## Calculated volume per atom and bulk modulus of crystals that contain titanium

The table lists volume per atom and bulk modulus for 10 crystals that contain titanium, calculated with SevenNet-0 in SevenNet.

\begin{tabular}{lrrr}
\hline
crystal & structure & volume per atom (Å³) & bulk modulus (GPa) \\
\hline
Zr2Hf2TiAlN6 & C2 & 11.24 & 266 \\
TiNbAl2Ru4 & P4/mmm & 14.48 & 215 \\
TiGeO3 & cubic perovskite & 11.67 & 207 \\
HfTiW2Si4 & Pmm2 & 15.60 & 196 \\
TiCrO4 & Cmmm & 10.44 & 179 \\
TiCdSO2 & P4/mmm & 14.75 & 146 \\
Ti3CrCu2S8 & R-3m & 17.84 & 90 \\
BaSrTiPbO6 & Pmm2 & 14.77 & 90 \\
Li4TiNb3 & Im-3m & 14.86 & 79 \\
Cs4TiGeCl12 & R-3m & 33.10 & 9 \\
\hline
\end{tabular}

- The highest bulk modulus in the table belongs to Zr2Hf2TiAlN6 (266 GPa), the lowest to Cs4TiGeCl12 (9 GPa).
- Crystals with a larger volume per atom tend to have a lower bulk modulus.
- The tendency does not hold for TiNbAl2Ru4 compared with TiCrO4. With volume per atom values of 14.48 Å³ and 10.44 Å³, their bulk moduli are 215 GPa and 179 GPa, so the bulk modulus of TiNbAl2Ru4 is higher.
- HfTiW2Si4 and TiCdSO2 also depart from the tendency. HfTiW2Si4 has the larger volume per atom, 15.60 Å³ compared with 14.75 Å³, but its bulk modulus of 196 GPa is higher than the 146 GPa of TiCdSO2.